Density of states at the Fermi level and Fermi velocity for crystals of three elements

Calculated values of density of states at the Fermi level and Fermi velocity are reported here for 6 crystals of three elements. They were obtained with VASP at the LDA level. Structural relaxation had been carried out with PBE before the present calculations. We note that the mean atomic mass follows from the composition and was not computed.

| crystal | structure | mean atomic mass (u) | DOS at the Fermi level (states/eV per atom) | mean Fermi velocity (×10⁵ m/s) |
|---|---|---|---|---|
| FeCoPd2 | P4/mmm | 81.9 | 1.00 | 2.947 |
| FeCoNi2 | P4/mmm | 58.0 | 0.93 | 2.895 |
| FeCoPt2 | P4/mmm | 126.2 | 0.86 | 3.572 |
| TaSiGe2 | P3m1 | 88.6 | 0.83 | 2.329 |
| ZrSiGe2 | P3m1 | 66.1 | 0.30 | 1.912 |
| SiGe2Pb | P3m1 | 95.1 | 0.23 | 4.357 |

The mean atomic mass and the Fermi velocity are positively correlated in this set, in that a higher mean atomic mass usually goes together with a higher Fermi velocity. The trend does not hold for FeCoPt2 and SiGe2Pb. The mean atomic mass is higher for FeCoPt2 (126.2 u) than for SiGe2Pb (95.1 u), but the Fermi velocity of FeCoPt2, 3.572 ×10⁵ m/s, is lower than the 4.357 ×10⁵ m/s of SiGe2Pb. Replacing one element by the one below it in the same group raises the Fermi velocity at every step: FeCoNi2 2.895 ×10⁵ m/s, FeCoPd2 2.947 ×10⁵ m/s, FeCoPt2 3.572 ×10⁵ m/s.